# Table: minimum direct gap, surface energy and electron affinity of films with (010) faces

Below are the minimum direct gap, surface energy and electron affinity of 13 films with (010) faces. All values come from PBEsol calculations run in SIESTA 5.4.2.

\begin{tabular}{lrrrrr}
\hline
crystal & crystal structure & film & minimum direct gap (eV) & surface energy (J/m²) & electron affinity (eV) \\
\hline
Ge3SnTe4(010) & Cm & 4.2 Å & 0.51 & 0.29 & 3.9 \\
ZrHfO4(010) & P2\_1/m & 7.1 Å & 3.51 & 1.23 & 2.3 \\
Ge2SnTe3(010) & Cm & 4.2 Å & 0.70 & 0.30 & 3.9 \\
MgSnO2(010) & P2\_1/m & 5.3 Å & 1.46 & 0.92 & 2.9 \\
Li2TaNbO6(010) & Amm2 & 13.1 Å & 3.27 & 0.26 & 4.3 \\
YScInN3(010) & Imm2 & 9.4 Å & 1.33 & 1.10 & 2.6 \\
PdS2(010) & Pbca & 5.6 Å & 0.76 & 0.47 & 5.0 \\
Ga3InSbAs3(010) & Cm & 6.3 Å & 0.48 & 0.62 & 4.7 \\
Sc3AlN4(010) & P2\_1/m & 7.7 Å & 0.44 & 3.05 & 2.7 \\
MgZn3O4(010) & Cm & 4.9 Å & 2.10 & 1.40 & 3.5 \\
ZrHfS4(010) & P2\_1/c & 6.3 Å & 2.16 & 0.52 & 4.4 \\
GaAlN2(010) & Pmc2\_1 & 16.3 Å & 2.54 & 1.96 & 3.4 \\
Si3Ge3SnC(010) & Cm & 3.8 Å & 0.80 & 0.92 & 4.2 \\
\hline
\end{tabular}

Crystals with a larger electron affinity tend to have a lower surface energy, though not without exception. Ga3InSbAs3(010) is an exception to this: its electron affinity is larger than that of Ge3SnTe4(010) (4.7 eV against 3.9 eV), yet its surface energy is higher (0.62 J/m² against 0.29 J/m²). PdS2(010) and Li2TaNbO6(010) also run against the tendency. The electron affinity of PdS2(010) is larger, at 5.0 eV compared with 4.3 eV, but its surface energy, 0.47 J/m², is higher than that of Li2TaNbO6(010) (0.26 J/m²). Averaged over the 3 crystals that contain nitrogen, the surface energy is 2.04 J/m². For the rest of the table the mean is 0.69 J/m².